## Table of surface energy and mean nearest-neighbour distance for films that contain carbon

Each row is one of 9 films that contain carbon. The columns hold surface energy and mean nearest-neighbour distance. The values come from PBE calculations run in VASP.

| crystal | crystal structure | film | surface energy (J/m²) | mean nearest-neighbour distance (Å) |
|---|---|---|---|---|
| CaMgC4(010) | Cm | 7.4 Å | 0.363 | 1.607 |
| Na4ZrCO6(100) | C2 | 14.0 Å | 0.458 | 1.826 |
| Al2CO(11-20) | P-6m2 | 6.9 Å | 1.164 | 1.935 |
| Si2GeC(11-20) | P3m1 | 5.3 Å | 1.009 | 1.995 |
| Ti2CN(10-10) | P-3m1 | 7.8 Å | 2.371 | 2.084 |
| Re2C(10-10) | P6_3/mmc | 7.4 Å | 3.523 | 2.106 |
| TiMoCS(11-20) | P-6m2 | 4.8 Å | 1.656 | 2.155 |
| Nb2WCN2(010) | Amm2 | 8.9 Å | 2.946 | 2.161 |
| Ta2NbC3(001) | I4/mmm | 13.5 Å | 1.398 | 2.185 |

The mean nearest-neighbour distance ranges from 1.607 Å for CaMgC4(010) to 2.185 Å for Ta2NbC3(001). The surface energies mostly follow the mean nearest-neighbour distances. A crystal with a larger mean nearest-neighbour distance usually has a higher surface energy. Ta2NbC3(001) and Re2C(10-10) run against this tendency. The mean nearest-neighbour distance of Ta2NbC3(001) is larger, at 2.185 Å against 2.106 Å. Yet its surface energy is lower, at 1.398 J/m² against 3.523 J/m². TiMoCS(11-20) and Nb2WCN2(010) share almost the same mean nearest-neighbour distance: 2.155 Å against 2.161 Å. Their surface energy differs clearly: 1.656 J/m² against 2.946 J/m².